# Table of volume per atom, band gap, formation energy and density for crystals of space group P-4m2 that contain oxygen

The table below lists the volume per atom, band gap, formation energy and density of 7 crystals of space group P-4m2 that contain oxygen, all calculated with AM05 in SIESTA.

```
crystal     volume per atom (Å³)  band gap (eV)  formation energy (eV/atom)  density (g/cm³)
HfGeO4                      10.5          0.869                       -2.37            8.273
HfTiO4                      10.4          2.373                       -3.26            7.758
ZrHfO4                      11.1          4.162                       -3.53            8.350
HfSiO4                       9.9          2.031                       -2.68            7.559
Rb3K3Au2O2                  31.3          0.165                       -0.68            4.247
Rb3K3Ag2O2                  32.4          0.164                       -0.56            3.181
Rb3K3Cu2O2                  31.6          0.172                       -0.34            2.801
```

- As a rule, though not without exceptions, the crystals whose band gap is larger are those whose formation energy is lower.
- A case that does not fit is that of Rb3K3Cu2O2 and Rb3K3Au2O2. The band gap is 0.172 eV for Rb3K3Cu2O2 and 0.165 eV for Rb3K3Au2O2, and the formation energy is -0.34 eV/atom and -0.68 eV/atom, so the crystal with the larger band gap here has the higher formation energy.
- The values of band gap span the interval between Rb3K3Ag2O2, at 0.164 eV, and ZrHfO4, at 4.162 eV.